The table below collects the formation energy, band gap and effective hole mass of 8 crystals of three elements, all of which were calculated with PBEsol in VASP.

```json
[
  {"crystal": "Ge2Pb3Te5", "structure": "R-3m", "formation energy (eV/atom)": -0.243, "band gap (eV)": 0.468, "hole mass (mₑ)": 0.1},
  {"crystal": "Mg6Te5Se", "structure": "Cmmm", "formation energy (eV/atom)": -0.882, "band gap (eV)": 0.518, "hole mass (mₑ)": 0.3},
  {"crystal": "Na5InSe4", "structure": "P2_1/m", "formation energy (eV/atom)": -0.967, "band gap (eV)": 1.410, "hole mass (mₑ)": 0.5},
  {"crystal": "KInS2", "structure": "R-3m", "formation energy (eV/atom)": -0.938, "band gap (eV)": 1.945, "hole mass (mₑ)": 0.7},
  {"crystal": "BaSrS3", "structure": "I4_1md", "formation energy (eV/atom)": -1.671, "band gap (eV)": 1.386, "hole mass (mₑ)": 1.0},
  {"crystal": "Hf3SnSe8", "structure": "P-4", "formation energy (eV/atom)": -0.747, "band gap (eV)": 1.246, "hole mass (mₑ)": 1.4},
  {"crystal": "Na4GeO3", "structure": "Cc", "formation energy (eV/atom)": -1.484, "band gap (eV)": 1.906, "hole mass (mₑ)": 1.8},
  {"crystal": "Li2CrO4", "structure": "Cmcm", "formation energy (eV/atom)": -2.063, "band gap (eV)": 2.411, "hole mass (mₑ)": 1.9}
]
```

Of all the crystals listed, Li2CrO4 shows the largest effective hole mass (1.9 mₑ), while the smallest effective hole mass belongs to Ge2Pb3Te5 (0.1 mₑ). As a rough tendency, rather than a strict rule, the band gap is larger for those crystals whose effective hole mass is larger. An exception can be seen in Hf3SnSe8 compared with Na5InSe4, since Hf3SnSe8 has a larger effective hole mass (1.4 mₑ as opposed to 0.5 mₑ) but a smaller band gap (1.246 eV as opposed to 1.410 eV).